# Calculated Young's modulus, transverse speed of sound and volume per atom for crystals that contain chlorine

Here I have collected Young's modulus, transverse speed of sound and volume per atom for 15 crystals that contain chlorine. All values were calculated with PBEsol, using VASP.

```json
[
  {"crystal": "CsSrBr2Cl (Pm)", "Young's modulus (GPa)": 18, "transverse speed of sound (km/s)": 1.4, "volume per atom (Å³)": 39.45},
  {"crystal": "Cs4Cl3F (Pm-3m)", "Young's modulus (GPa)": 19, "transverse speed of sound (km/s)": 1.4, "volume per atom (Å³)": 38.39},
  {"crystal": "Cs2ClF (P4/mmm)", "Young's modulus (GPa)": 21, "transverse speed of sound (km/s)": 1.4, "volume per atom (Å³)": 35.17},
  {"crystal": "Cs3MgCl5 (I4/mcm)", "Young's modulus (GPa)": 19, "transverse speed of sound (km/s)": 1.5, "volume per atom (Å³)": 33.96},
  {"crystal": "Rb3AgCl4 (Pm-3m)", "Young's modulus (GPa)": 24, "transverse speed of sound (km/s)": 1.6, "volume per atom (Å³)": 31.03},
  {"crystal": "Cs2PtCl6 (Fm-3m)", "Young's modulus (GPa)": 17, "transverse speed of sound (km/s)": 1.3, "volume per atom (Å³)": 29.44},
  {"crystal": "Sn2SbCl (P-6m2)", "Young's modulus (GPa)": 34, "transverse speed of sound (km/s)": 1.5, "volume per atom (Å³)": 29.40},
  {"crystal": "RbKPtCl6 (F-43m)", "Young's modulus (GPa)": 21, "transverse speed of sound (km/s)": 1.5, "volume per atom (Å³)": 26.14},
  {"crystal": "LaCl3 (P6_3/m)", "Young's modulus (GPa)": 49, "transverse speed of sound (km/s)": 2.2, "volume per atom (Å³)": 25.75},
  {"crystal": "K2PtCl6 (Fm-3m)", "Young's modulus (GPa)": 21, "transverse speed of sound (km/s)": 1.5, "volume per atom (Å³)": 25.44},
  {"crystal": "K2Na2HCl3 (I4/mmm)", "Young's modulus (GPa)": 30, "transverse speed of sound (km/s)": 2.5, "volume per atom (Å³)": 25.34},
  {"crystal": "CaCl2 (fluorite)", "Young's modulus (GPa)": 40, "transverse speed of sound (km/s)": 2.4, "volume per atom (Å³)": 24.29},
  {"crystal": "TiCl2 (fluorite)", "Young's modulus (GPa)": 86, "transverse speed of sound (km/s)": 3.1, "volume per atom (Å³)": 19.11},
  {"crystal": "Li4Cl3F (Pm-3m)", "Young's modulus (GPa)": 64, "transverse speed of sound (km/s)": 3.5, "volume per atom (Å³)": 14.54},
  {"crystal": "Li6BrClO2 (P4/mmm)", "Young's modulus (GPa)": 97, "transverse speed of sound (km/s)": 3.9, "volume per atom (Å³)": 11.78}
]
```

There is a tendency for the transverse speed of sound to go down as the volume per atom goes up, with some exceptions. For Rb3AgCl4 and RbKPtCl6 the order is different: Rb3AgCl4 has the larger volume per atom (31.03 Å³ versus 26.14 Å³), while its transverse speed of sound (1.6 km/s) is higher than that of RbKPtCl6 (1.5 km/s). A further exception is CsSrBr2Cl compared with Cs2PtCl6. Although CsSrBr2Cl has a larger volume per atom (39.45 Å³ versus 29.44 Å³), its transverse speed of sound of 1.4 km/s is higher than the 1.3 km/s found for Cs2PtCl6.